Using UPET 0.3.1 with PET-OMat-S, Debye temperature, Poisson's ratio, volume per atom and Young's modulus were computed for 9 crystals of three elements, and these values make up the table below.

```
crystal      structure  elastic Debye temperature (K)  Poisson's ratio  volume per atom (Å³)  Young's modulus (GPa)
Ti6CN5            C2/m                            871           0.2439                  9.72                  414.0
ScTiN2          P4/mmm                            871           0.2131                 10.53                  389.6
CoReP             Pnma                            484           0.2766                 11.92                  363.9
Fe3CoPt4          C2/m                            337           0.2953                 13.87                  231.8
TaCo3Cu2            Cm                            347           0.3351                 12.30                  167.9
Be6TeSe5            Cm                            424           0.2080                 18.21                  121.8
In6FeOs         Pmn2_1                            268           0.2527                 22.37                  113.0
YPdBi     half-Heusler                            236           0.2745                 25.45                   98.6
Mg14ZnIn          Amm2                            312           0.2875                 22.25                   43.8
```

Next, set Debye temperature against volume per atom. On the whole, the crystals with a higher Debye temperature are those with a smaller volume per atom. Be6TeSe5 runs against this trend. Its Debye temperature is higher than that of Fe3CoPt4 (424 K against 337 K), yet its volume per atom is larger (18.21 Å³ against 13.87 Å³). Of all entries, YPdBi shows the largest volume per atom (25.45 Å³), while Ti6CN5 shows the smallest (9.72 Å³).